Crystals that contain sulfur compared by effective electron mass and effective hole mass

We calculated the effective electron mass and effective hole mass for 8 crystals that contain sulfur, using PBEsol in GPAW, and collected the results in the table that follows. Keep in mind that the mean atomic mass is fixed by the formula and isn't calculated.

```
crystal      structure  mean atomic mass (u)  electron mass (mₑ)  hole mass (mₑ)
Li5PS4Cl2         Amm2                 22.07                1.23           1.364
MnCdSeS             Cm                 69.59                0.21           1.122
SiSnS4             I-4                 45.84                0.40           0.758
Au6SbAsS6           R3                112.20                0.29           0.587
Ga4TeSe2S3          P1                 66.06                0.17           0.366
Cd4TeSeS2          I-4                 90.04                0.07           0.208
Zn4Te2SeS         Amm2                 78.47                0.11           0.206
Ag2HgSiTe3S         Cm                107.41                0.09           0.149
```

Looking across the table, a larger effective electron mass tends to come with a larger effective hole mass. The tendency does not hold for every pair. SiSnS4 has the larger effective electron mass (0.40 mₑ against 0.21 mₑ for MnCdSeS), yet its effective hole mass of 0.758 mₑ is smaller than that of MnCdSeS, at 1.122 mₑ. The mean effective hole mass is 0.232 mₑ for the 4 crystals that contain tellurium and 0.958 mₑ for all the rest.